Minimum optical phonon frequency and formation energy of crystals of space group P4/mmm

So what's in the table: 16 crystals of space group P4/mmm, with minimum optical phonon frequency and formation energy for each, worked out using MACE-MPA-0 in MACE.

```
crystal	min. optical phonon at Γ (cm⁻¹)	formation energy (eV/atom)
NiPdSn4	60.11	-0.2717
Y2NiSiS6	-158.00	-0.8577
Al2CoMo	113.20	-0.3395
SrHfTi2O6	-179.26	-2.8763
ZrCrN2	128.61	-1.0102
Al4CuRu	113.02	-0.3269
BaCaPb2O6	-163.47	-1.7241
HfTi2Ge3O9	-262.69	-2.1546
Hf3NbO8	-185.53	-3.3678
Ti2NbPbO6	-232.30	-2.2004
Cs2IBr	31.28	-1.7642
La2YAlO6	-254.53	-3.2182
TiPbTeO2	-465.08	-1.2881
TaNbC2	139.89	-0.5917
Mg2Cd2SO3	-176.06	-1.4946
Co2RhRu	115.03	0.1332
```

The highest formation energy in the table belongs to Co2RhRu, at 0.1332 eV/atom, and the lowest to Hf3NbO8, at -3.3678 eV/atom. Roughly speaking, crystals with a higher formation energy tend to have a higher minimum optical phonon frequency too. It doesn't hold for TiPbTeO2 compared with SrHfTi2O6. Its formation energy is higher (-1.2881 eV/atom against -2.8763 eV/atom), yet its minimum optical phonon frequency, at -465.08 cm⁻¹, is lower than that of SrHfTi2O6, at -179.26 cm⁻¹. Of the crystals listed, 8 contain oxygen. Their formation energy averages -2.2905 eV/atom, against -0.6286 eV/atom for the remaining ones.

Look for minus signs in the phonon column. A negative value here stands for an imaginary frequency, and that tells us the structure is not stable as it is. Calculations like these don't tell us whether all of these crystals can actually be made. Some of them exist only on paper.